# Data brief: change in volume per atom, density of states near the Fermi level and distance to the site's neighbours of point defects in crystals that contain lutetium

Calculated values of change in volume per atom, density of states near the Fermi level and distance to the site's neighbours are given for 7 point defects in crystals that contain lutetium. The calculations used PBEsol in VASP 6.6.1.

```
crystal  crystal structure                      defect  change in volume (%)  DOS within 0.4 eV of the Fermi level (states/eV per atom)  mean distance to neighbours (Å)
LuOs2             P6_3/mmc                    8.33% Ta                −0.711                                                       0.91                           3.0717
LuTe             NiAs type                     5.56% I                −0.142                                                       0.67                           3.0227
LuAl2          cubic Laves  Ca-doped, cell of 24 atoms                 1.077                                                       0.49                           3.2621
LuBi             rock salt                      25% Si                −5.389                                                       0.36                           3.0100
LuTiN2              P4/mmm   C-doped, cell of 32 atoms                 0.510                                                       0.27                           2.2096
LuSc2N3              P-3m1                     16.7% C                 1.863                                                       0.18                           2.3308
LuB2C2              P4/mbm                     12.5% N                −0.689                                                       0.17                           1.5241
```

- The largest distance to the site's neighbours belongs to Ca-doped LuAl2 and the smallest distance to the site's neighbours to LuB2C2 with 12.5% N.
- As a tendency, a larger distance to the site's neighbours goes with a higher density of states near the Fermi level.
- Ca-doped LuAl2 and LuOs2 with 8.33% Ta run against this: Ca-doped LuAl2 has the larger distance to the site's neighbours (3.2621 Å against 3.0717 Å), yet its density of states near the Fermi level is lower, 0.49 states/eV per atom against 0.91 states/eV per atom.
- A similar distance to the site's neighbours does not mean a similar density of states near the Fermi level. For LuTe with 5.56% I and LuBi with 25% Si the distance to the site's neighbours is 3.0227 Å and 3.0100 Å, but the density of states near the Fermi level is 0.67 states/eV per atom and 0.36 states/eV per atom.